The table below gives density of states near the Fermi level and change in volume per atom for 8 point defects in crystals that contain strontium. All values were obtained from r2SCAN calculations carried out in VASP 6.6.1.

| crystal | crystal structure | defect | DOS within 0.4 eV of the Fermi level (states/eV per atom) | change in volume (%) |
|---|---|---|---|---|
| SrCuSb | P6_3/mmc | 25% Sc | 0.305 | -6.945 |
| SrZrIn6 | P4/mmm | 16.7% Al | 0.439 | -3.642 |
| SrCu2As2 | P-3m1 | 16.7% S | 0.605 | -1.376 |
| SrSi2 | I4_1/amd | La-doped, cell of 30 atoms | 0.266 | -0.364 |
| SrIr2 | I4_1/amd | 25% La, −1% biaxial strain in the (001) plane | 0.786 | 0.129 |
| SrFe2As2 | I4/mmm | 10% Sn | 0.657 | 1.150 |
| SrAu5 | P6/mmm | 25% Cs | 0.334 | 1.835 |
| Sr2HfCrO6 | Fm-3m | Sc-doped, cell of 40 atoms | 0.183 | 2.493 |

The density of states near the Fermi level does not follow the change in volume per atom in any evident way here. Among these crystals, SrIr2 with 25% La has the highest density of states near the Fermi level, 0.786 states/eV per atom, and Sc-doped Sr2HfCrO6 the lowest, 0.183 states/eV per atom.